Calculations with PET-OMAD-S, carried out in UPET, gave the transverse speed of sound, density and longitudinal speed of sound of 9 crystals of space group R-3m shown in the table.

```
crystal   transverse speed of sound (km/s)  density (g/cm³)  longitudinal speed of sound (km/s)
TaAl2B6                                4.7             6.33                                 8.0
In3Au2Sn                               1.1            10.04                                 2.9
Hf2VB6                                 4.7             9.57                                 7.4
TiAlC2                                 5.0             4.20                                 9.7
ZrTaV2N4                               3.4             9.12                                 6.8
Lu2HfB6                                4.1            10.62                                 6.5
Lu2YB6                                 4.3             8.33                                 7.0
YTlS2                                  2.2             5.93                                 3.8
CdPbSe2                                1.7             7.87                                 3.4
```

In most cases, a higher longitudinal speed of sound was accompanied by a higher transverse speed of sound. Compared with Lu2HfB6, ZrTaV2N4 had a higher longitudinal speed of sound (6.8 km/s against 6.5 km/s) but a lower transverse speed of sound (3.4 km/s against 4.1 km/s), contrary to the trend. The highest longitudinal speed of sound in the set belonged to TiAlC2, at 9.7 km/s, while In3Au2Sn had the lowest longitudinal speed of sound, at 2.9 km/s.